This memo collects calculated maximum atomic spin moment and mean nearest-neighbour distance for 13 crystals of space group P-6m2. The calculations were run with PBEsol in GPAW 26.7.0.

| crystal | max. spin moment of an atom (μB) | mean nearest-neighbour distance (Å) |
|---|---|---|
| MnZnO2 | 4.268 | 2.06 |
| NaMg14V | 2.425 | 3.07 |
| Mn4AlGaC2 | 1.669 | 2.11 |
| AlCo3 | 1.655 | 2.44 |
| Co3Cu | 1.604 | 2.43 |
| ZrFe6Si5Ge | 1.236 | 2.41 |
| Hf6VSiC4 | 1.013 | 2.36 |
| Ta6VSiC4 | 1.003 | 2.28 |
| Ti2Te2O | 0.572 | 2.43 |
| Ti6VSiC4 | 0.528 | 2.20 |
| Co6WMo | 0.304 | 2.47 |
| ZrCo6NiGe5 | 0.226 | 2.42 |
| NbV4MoC6 | 0.120 | 2.12 |

The largest maximum atomic spin moment in the table belongs to MnZnO2 (4.268 μB), and the smallest belongs to NbV4MoC6 (0.120 μB). In this table, the mean nearest-neighbour distance and the maximum atomic spin moment show no clear relation to each other.